### Crystals that contain phosphorus: elastic constant C12 and density

For each of 10 crystals that contain phosphorus, the table gives the elastic constant C12 and density as calculated with PBE in the unnamed plane-wave code.

| crystal | structure | C12 (GPa) | density (g/cm³) |
|---|---|---|---|
| Ti2GaNi2P | R3m | 98.11 | 5.95 |
| Ti2AlNi2P | R3m | 95.89 | 5.10 |
| Ti2InNi2P | R3m | 94.01 | 6.31 |
| In4P3N | R3m | 50.08 | 4.95 |
| Sr2SnSbP2 | P4mm | 43.94 | 4.54 |
| Zn3Sb2P4 | P-43m | 43.74 | 4.29 |
| Sr2SnBiP2 | P4mm | 41.82 | 5.21 |
| Ge3P4 | P6_3/m | 36.72 | 3.35 |
| Al2AsP | P-4m2 | 28.86 | 3.00 |
| CaZnPI | R3m | 20.06 | 3.76 |

Where the density is higher, the elastic constant C12 is generally higher too. Sr2SnBiP2 is an exception: its density is higher than that of In4P3N (5.21 g/cm³ against 4.95 g/cm³), yet its elastic constant C12 is lower (41.82 GPa against 50.08 GPa). For the 3 crystals that contain titanium, the elastic constant C12 averages 96.00 GPa. The remaining entries average 37.89 GPa.